Calculated maximum zone-centre phonon frequency without LO shift and bulk modulus of crystals that contain arsenic

This table collects calculated maximum zone-centre phonon frequency without LO shift and bulk modulus for 13 crystals that contain arsenic, obtained with PBEsol in the unnamed plane-wave code. The mean atomic mass requires no calculation beyond the formula itself.

```
crystal,"max. phonon at Γ, no LO shift (cm⁻¹)",bulk modulus (GPa),mean atomic mass (u)
Mg2AsI (P3m1),342,23.2,62.61
Al2AsP (Pmn2_1),426,79.3,39.96
In3AsP2 (Imm2),322,63.0,80.22
Mg3Ni3As4 (P-43m),295,89.2,54.87
Al2B4AsP5 (Pmm2),725,126.0,27.25
ZnGeAs2 (I-42d),268,68.2,71.96
MgGeAsP (I2_12_12_1),363,62.1,50.71
GaInSbAs (R3m),240,53.5,95.31
LaAl2As2 (P-3m1),292,67.3,68.54
Ga3In4As7 (R3m),258,59.8,85.21
TaWMoAs3 (P3m1),292,200.9,114.25
Al5GaAs3N3 (P3m1),705,102.7,39.28
GaIn2As2P (Cm),340,63.4,80.03
```

Most crystals with a higher maximum zone-centre phonon frequency without LO shift show a lower mean atomic mass, although the pattern is not strict. Against this tendency, In3AsP2 combines a higher maximum zone-centre phonon frequency without LO shift than LaAl2As2 (322 cm⁻¹ against 292 cm⁻¹) with a mean atomic mass that is higher (80.22 u against 68.54 u). Likewise, TaWMoAs3 has a higher maximum zone-centre phonon frequency without LO shift than Ga3In4As7, with 292 cm⁻¹ against 258 cm⁻¹, and yet the mean atomic mass of TaWMoAs3, at 114.25 u, is higher than the value of 85.21 u for Ga3In4As7. Averaged over the 4 crystals that contain aluminium, the maximum zone-centre phonon frequency without LO shift is 537 cm⁻¹, compared with 302 cm⁻¹ for the rest. The highest maximum zone-centre phonon frequency without LO shift in the table belongs to Al2B4AsP5 (725 cm⁻¹), the lowest to GaInSbAs (240 cm⁻¹). The results say nothing about whether all of these crystals can be made, and some of them exist only on paper.